## Computed shear modulus, transverse speed of sound, Poisson's ratio and elastic constant C13 across crystals that contain hafnium

Here you will find 11 crystals that contain hafnium with their shear modulus, transverse speed of sound, Poisson's ratio and elastic constant C13, each value calculated using LDA as implemented in SIESTA.

| crystal | structure | shear modulus (GPa) | transverse speed of sound (km/s) | Poisson's ratio | C13 (GPa) |
|---|---|---|---|---|---|
| Sc3Hf | P-6m2 | 39.8 | 2.59 | 0.274 | 43.14 |
| SrHfCu10 | P6/mmm | 57.0 | 2.48 | 0.330 | 106.54 |
| HfTaSi2 | P4/mmm | 63.4 | 2.51 | 0.321 | 41.38 |
| HfTaGe2 | P4/mmm | 66.8 | 2.39 | 0.311 | 40.27 |
| HfS | WC type | 107.9 | 3.17 | 0.252 | 135.83 |
| ZrHfN2 | P4/mmm | 174.0 | 4.01 | 0.252 | 110.94 |
| HfN | NiAs type | 179.5 | 3.54 | 0.249 | 151.32 |
| HfTiC2 | P4/mmm | 195.3 | 4.54 | 0.207 | 112.88 |
| HfMoN2 | P-3m1 | 214.1 | 4.23 | 0.233 | 198.64 |
| HfWN2 | P-6m2 | 220.8 | 3.80 | 0.237 | 185.67 |
| HfNbC2 | P4/mmm | 223.1 | 4.55 | 0.205 | 114.50 |

As a rough rule in this set, the higher the Poisson's ratio, the lower the transverse speed of sound, with some pairs breaking the pattern. Compare ZrHfN2 with HfN. The Poisson's ratio is 0.252 for ZrHfN2 and 0.249 for HfN, so ZrHfN2 has the higher Poisson's ratio. Even so, its transverse speed of sound is higher: 4.01 km/s against 3.54 km/s. The highest transverse speed of sound in the table belongs to HfNbC2, at 4.55 km/s. At the other end, HfTaGe2 has the lowest transverse speed of sound, at 2.39 km/s.